Below are shear modulus and refractive index of 6 crystals that contain carbon. They come from PBEsol calculations run in the unnamed code.

| crystal | structure | shear modulus (GPa) | long-wavelength refractive index |
|---|---|---|---|
| TiSiC2 | R3m | 64.0 | 3.65 |
| Si7SnC8 | Pm | 163.6 | 2.75 |
| SiC | P6_3mc | 185.7 | 2.68 |
| CuSeCN | P6_3mc | 15.1 | 2.24 |
| CuAg2Se3C3N3 | Cm | 8.8 | 2.08 |
| Cs2PdC2 | P-3m1 | 13.1 | 2.32 |

Of all entries, SiC has the highest shear modulus (185.7 GPa). CuAg2Se3C3N3 has the lowest (8.8 GPa). Where the refractive index is higher, the shear modulus is usually higher too. One exception involves TiSiC2 and SiC. Of the two, TiSiC2 has the higher refractive index, 3.65 to 2.68. Its shear modulus, at 64.0 GPa, is lower than the 185.7 GPa of SiC. For the 3 crystals that contain silicon, the mean shear modulus is 137.8 GPa. For the rest it is 12.3 GPa.